I ran PBE calculations in VASP 6.6.1 for 18 crystals that contain oxygen, and the table gives the band gap and volume per atom that came out of them. I did not calculate the mean atomic mass. It comes directly from the chemical formula.

| crystal | mean atomic mass (u) | band gap (eV) | volume per atom (Å³) |
|---|---|---|---|
| Si3GeO8 (Pmmm) | 24 | 3.572 | 8.462 |
| LaScAl2O6 (P4/mmm) | 33 | 1.950 | 10.383 |
| AlCuO2 (P4mm) | 31 | 0.000 | 10.976 |
| Li2Ti3NbO8 (R-3m) | 27 | 0.000 | 11.077 |
| Ru3O8 (Cmmm) | 39 | 0.000 | 11.210 |
| CaMgFe4O8 (R3m) | 30 | 0.000 | 11.339 |
| ZrHfO4 (Pban) | 56 | 4.280 | 11.386 |
| VInO4 (Cmmm) | 38 | 0.573 | 11.659 |
| Na5Li3O4 (P-43m) | 17 | 2.615 | 12.468 |
| Zn4GeO5 (R3m) | 41 | 0.287 | 13.145 |
| ZrTi2O (Cmmm) | 51 | 0.000 | 15.176 |
| BaSrYTaO6 (F-43m) | 59 | 3.417 | 15.181 |
| BaTiSnPbO6 (Ama2) | 61 | 2.765 | 15.268 |
| SrPbO3 (Imma) | 69 | 0.450 | 15.493 |
| GaInO2 (P3m1) | 54 | 0.000 | 17.675 |
| Cs2KScV2O8 (P3m1) | 41 | 3.054 | 17.907 |
| KBiO3 (R-3) | 59 | 1.190 | 17.963 |
| LaAuO2 (P-6m2) | 92 | 0.000 | 18.724 |

The largest volume per atom in the table belongs to LaAuO2, at 18.724 Å³, and the smallest to Si3GeO8, at 8.462 Å³. As a tendency, the mean atomic mass and the volume per atom rise together in this table. Compare LaScAl2O6 with Na5Li3O4. Although LaScAl2O6 has the higher mean atomic mass, 33 u against 17 u, its volume per atom of 10.383 Å³ is smaller than that of Na5Li3O4, 12.468 Å³. The same kind of exception occurs with BaSrYTaO6 and Cs2KScV2O8. Although BaSrYTaO6 has a higher mean atomic mass (59 u, versus 41 u for Cs2KScV2O8), its volume per atom is smaller, namely 15.181 Å³ versus 17.907 Å³.